### Density and lattice parameter c for crystals of space group I-4 that contain nitrogen

Set: 13 crystals of space group I-4 that contain nitrogen. Quantities: density and lattice parameter c. Source: SevenNet-l3i5 calculations in SevenNet.

```
crystal,density (g/cm³),c (Å)
MgCdPb2N4,7.597,10.215
YGaIn2N4,5.971,9.967
AlIn2SbN4,6.011,9.882
ScGaIn2N4,5.723,9.753
GaIn2AsN4,6.213,9.736
AlGaIn2N4,5.913,9.377
Ga2CdGeN4,6.250,9.321
Al2GaInN4,5.068,9.111
Mg2SiSnN4,4.166,8.957
AlIn2BN4,5.846,8.565
Ca2TiGeN4,3.723,7.951
AlNO4,2.530,6.609
Si5GeN8,3.844,6.589
```

Top of the range in lattice parameter c: MgCdPb2N4, 10.215 Å. Bottom: Si5GeN8, 6.589 Å. In most cases, where the lattice parameter c is larger, the density is higher. YGaIn2N4 goes against this. Its lattice parameter c is larger than that of Ga2CdGeN4 (9.967 Å against 9.321 Å). Yet its density is lower (5.971 g/cm³ against 6.250 g/cm³). Likewise, ScGaIn2N4 does not follow the tendency when set against AlGaIn2N4. Its lattice parameter c is 9.753 Å, while AlGaIn2N4 has 9.377 Å. So ScGaIn2N4 has the larger lattice parameter c. Its density of 5.723 g/cm³ is still lower than the 5.913 g/cm³ of AlGaIn2N4.